### Table of band gap and ionisation energy for films that contain oxygen

The 11 films that contain oxygen in the table come with their band gap and ionisation energy. These are PW91 results from SIESTA 5.4.2. We did not relax the structures again here. They had already been relaxed with PBEsol.

| crystal | crystal structure | film | band gap (eV) | ionisation energy (eV) |
|---|---|---|---|---|
| Li2MnO2(0001) | P-3m1 | 5.2 Å | 0.8 | 1.730 |
| RbKCu2O4(010) | Amm2 | 4.7 Å | 0.9 | 3.000 |
| MgGeO3(001) | C2/c | 7.6 Å | 1.9 | 6.403 |
| ScZnInO4(11-20) | R3m | 6.8 Å | 2.0 | 5.392 |
| HfSO(001) | P2_13 | 11.3 Å | 2.1 | 5.066 |
| SnSiO4(110) | C222_1 | 10.2 Å | 2.5 | 8.364 |
| ZrO2(100) | P4_2/nmc | 5.4 Å | 2.6 | 4.624 |
| Ba2LaTaO6(010) | C2/m | 6.1 Å | 2.6 | 4.319 |
| ZrTiO4(110) | C2/m | 7.3 Å | 3.4 | 7.202 |
| SiO2(0001) | P3_221 | 9.1 Å | 3.8 | 8.447 |
| NaClO4(001) | Cmcm | 10.7 Å | 5.7 | 7.340 |

NaClO4(001) has the largest band gap here (5.7 eV). Li2MnO2(0001) has the smallest (0.8 eV). The band gap tends to follow the ionisation energy. Higher values of one mostly come with higher values of the other. Compare MgGeO3(001) (ionisation energy 6.403 eV, band gap 1.9 eV) with Ba2LaTaO6(010) (ionisation energy 4.319 eV, band gap 2.6 eV). Here the crystal with the higher ionisation energy has the smaller band gap. The comparison of ScZnInO4(11-20) with ZrO2(100) gives one more exception. Here ScZnInO4(11-20) has the higher ionisation energy of the two, at 5.392 eV compared with 4.624 eV. But ScZnInO4(11-20) has a smaller band gap, at 2.0 eV compared with 2.6 eV for ZrO2(100). Compare ZrTiO4(110) and NaClO4(001). The ionisation energy is almost equal (7.202 eV and 7.340 eV). The band gap is clearly different (3.4 eV and 5.7 eV).